Calculations with r2SCAN in VASP gave the surface energy, electron affinity, minimum direct gap and ionisation energy of the 12 films with (010) faces shown below.

| crystal | crystal structure | film | surface energy (J/m²) | electron affinity (eV) | minimum direct gap (eV) | ionisation energy (eV) |
|---|---|---|---|---|---|---|
| Ba3P4(010) | Fdd2 | 13.8 Å | 0.5 | 2.18 | 0.67 | 2.853 |
| Bi2O3(010) | P2_1/c | 8.1 Å | 0.3 | 2.32 | 3.11 | 5.278 |
| HfO2(010) | Pca2_1 | 15.0 Å | 2.2 | 3.24 | 4.19 | 7.383 |
| MgHf2O5(010) | Cmcm | 10.3 Å | 1.9 | 3.37 | 4.03 | 7.397 |
| ScAl5N6(010) | C2/m | 13.2 Å | 3.7 | 3.54 | 1.31 | 4.847 |
| Cd4PbS5(010) | C2/m | 3.9 Å | 0.4 | 3.57 | 2.19 | 5.762 |
| AlBN2(010) | Pmc2_1 | 5.0 Å | 1.8 | 3.63 | 3.33 | 6.305 |
| AlGa2As3(010) | Cmc2_1 | 6.9 Å | 0.7 | 3.70 | 1.72 | 5.362 |
| AlGa3PN3(010) | Cm | 5.0 Å | 1.2 | 3.83 | 1.70 | 5.532 |
| TaNbO5(010) | P2_1/m | 7.7 Å | 0.8 | 3.88 | 3.35 | 6.786 |
| AlGaInP3(010) | Cm | 7.9 Å | 0.9 | 4.01 | 1.89 | 5.714 |
| MgCd2S3(010) | Imm2 | 18.4 Å | 0.5 | 4.16 | 2.38 | 6.533 |

Crystals with a higher ionisation energy tend to have a larger minimum direct gap as well. The trend does not hold for AlGaInP3(010) against Bi2O3(010). Although AlGaInP3(010) has a higher ionisation energy, 5.714 eV compared with 5.278 eV, its minimum direct gap of 1.89 eV is smaller than the 3.11 eV of Bi2O3(010).

Of all entries, MgHf2O5(010) has the highest ionisation energy, at 7.397 eV. Ba3P4(010) has the lowest, at 2.853 eV. Averaged over the 3 crystals that contain phosphorus, the ionisation energy is 4.700 eV. The remaining crystals average 6.184 eV.